Density and volume per atom in a set of crystals of space group P-6m2

This table collects calculated density and volume per atom for 8 crystals of space group P-6m2, obtained with r2SCAN+rVV10 in VASP. The mean atomic mass in the table is not a calculated result but follows directly from the formula.

| crystal | mean atomic mass (u) | density (g/cm³) | volume per atom (Å³) |
|---|---|---|---|
| MoTe2 | 117 | 6.84 | 28.4 |
| Cs2TlF3 | 88 | 5.86 | 24.9 |
| WSe2 | 114 | 8.35 | 22.6 |
| MoS2 | 53 | 4.48 | 19.8 |
| Ca2PtS3 | 62 | 5.29 | 19.4 |
| Ga2SbP3 | 59 | 5.34 | 18.4 |
| CdO2 | 48 | 5.83 | 13.7 |
| Cu3Ge | 66 | 8.55 | 12.8 |

The highest density belongs to Cu3Ge, at 8.55 g/cm³, while MoS2 has the lowest, at 4.48 g/cm³. The mean atomic mass and the density tend to rise together: a higher mean atomic mass usually goes with a higher density.

The tendency does not hold for MoTe2 and Cu3Ge. Although the mean atomic mass of MoTe2 is higher (117 u against 66 u), its density is lower (6.84 g/cm³ against 8.55 g/cm³). Compared with Cu3Ge, the crystal MoTe2 has heavier atoms but still the lower density. Its larger volume per atom, 28.4 Å³ against 12.8 Å³, accounts for this.